## Volume per atom and formation energy of crystals that contain iron

For each of 16 crystals that contain iron the table gives volume per atom and formation energy from MACE-MPA-0 calculations run in MACE 0.3.16.

| crystal | structure | volume per atom (Å³) | formation energy (eV/atom) |
|---|---|---|---|
| Fe3Co2Ni | P4/mmm | 11.7 | -0.011 |
| FeNiB2 | I-4m2 | 7.8 | -0.287 |
| FeCo2NiB4 | Pm | 7.8 | -0.322 |
| FeCo2Ni2Ru | Pc | 11.7 | 0.092 |
| Fe3RuW2 | Ama2 | 12.8 | 0.033 |
| Fe3Co2Ni7 | P-4m2 | 11.2 | -0.068 |
| FeCo | R-3m | 11.6 | 0.055 |
| FeNiPdPt | Pmm2 | 13.8 | -0.132 |
| MnFe2Ni9 | Cmmm | 11.3 | -0.105 |
| Fe3Rh | Fm-3m | 12.8 | 0.004 |
| ZnCr4FeS8 | F-43m | 17.9 | -0.641 |
| CrFeAs2 | Pmc2_1 | 14.3 | -0.179 |
| Fe2CoNi2 | Cm | 11.4 | -0.002 |
| MnFe2Ni6Pt3 | Pmm2 | 12.6 | -0.200 |
| Fe4Si3C | R3 | 9.9 | -0.152 |
| Fe7Co | Im-3m | 11.8 | -0.008 |

The formation energy ranges from -0.641 eV/atom for ZnCr4FeS8 to 0.092 eV/atom for FeCo2Ni2Ru. The table shows no clear relation between volume per atom and formation energy.